Below are calculated values of the basal-plane Drude plasma energy and maximum zone-centre phonon frequency without LO shift for 7 crystals of two elements, obtained with r2SCAN in the unnamed plane-wave code.

| crystal | structure | basal-plane Drude plasma energy (eV) | max. phonon at Γ, no LO shift (cm⁻¹) |
|---|---|---|---|
| AgPt | WC type | 7.8 | 177 |
| CoSn2 | I4/mcm | 5.0 | 226 |
| PtSn | NiAs type | 8.1 | 187 |
| ZrS | NiAs type | 3.7 | 318 |
| RuMo | R-3m | 9.3 | 156 |
| AgPt | R-3m | 7.9 | 179 |
| RhSn | NiAs type | 7.0 | 206 |

There is a general tendency for the basal-plane Drude plasma energy to be lower where the maximum zone-centre phonon frequency without LO shift is higher. PtSn and AgPt (WC type) run against this tendency. Although the maximum zone-centre phonon frequency without LO shift of PtSn is higher, 187 cm⁻¹ as against 177 cm⁻¹, its basal-plane Drude plasma energy (8.1 eV) is higher than that of AgPt (WC type) (7.8 eV). Across the table, the basal-plane Drude plasma energy ranges from 3.7 eV for ZrS to 9.3 eV for RuMo.